### Computed elastic constant C12 and maximum zone-centre phonon frequency without LO shift across crystals of two elements

The table below lists elastic constant C12 and maximum zone-centre phonon frequency without LO shift for 6 crystals of two elements, all calculated at the BLYP level with VASP 6.6.1.

| crystal | structure | C12 (GPa) | max. phonon at Γ, no LO shift (cm⁻¹) |
|---|---|---|---|
| AlSb | wurtzite | 25.21 | 298 |
| AlP | wurtzite | 46.71 | 412 |
| InP | wurtzite | 31.96 | 295 |
| GaP | wurtzite | 35.99 | 337 |
| WB2 | P6/mmm | 149.42 | 793 |
| BP | wurtzite | 45.55 | 771 |

Crystals with a higher elastic constant C12 mostly have a higher maximum zone-centre phonon frequency without LO shift as well, though not in every case. Against this trend, AlP has a higher elastic constant C12 than BP (46.71 GPa and 45.55 GPa), but its maximum zone-centre phonon frequency without LO shift of 412 cm⁻¹ is lower than the 771 cm⁻¹ of BP. In the series BP 45.55 GPa, AlP 46.71 GPa, GaP 35.99 GPa, InP 31.96 GPa, where one element moves down its group, the elastic constant C12 neither rises nor falls all the way. For elastic constant C12, the range runs from 25.21 GPa for AlSb up to 149.42 GPa for WB2.